Listed are 7 crystals that contain yttrium with their minimum optical phonon frequency and volume per atom, all calculated with PBE as implemented in SIESTA 5.4.2.

| crystal | structure | min. optical phonon at Γ (cm⁻¹) | volume per atom (Å³) |
|---|---|---|---|
| YAl2 | cubic Laves | 156.5 | 20.293 |
| LuYCuOs | F-43m | 105.6 | 19.454 |
| YIn2N3 | P-3m1 | 93.2 | 13.802 |
| Y3Te3N | P-62m | 63.2 | 28.594 |
| YAlO3 | R-3c | 44.7 | 10.427 |
| Cs2YInBr6 | Fm-3m | −31.7 | 41.107 |
| YTaO4 | P-4m2 | −176.9 | 11.690 |

The volumes per atom span 10.427 Å³ (YAlO3) to 41.107 Å³ (Cs2YInBr6). No clear link between volume per atom and minimum optical phonon frequency appears among these crystals.

Phonon frequencies below zero in this table are imaginary frequencies. Their presence means the structure is not stable in this form.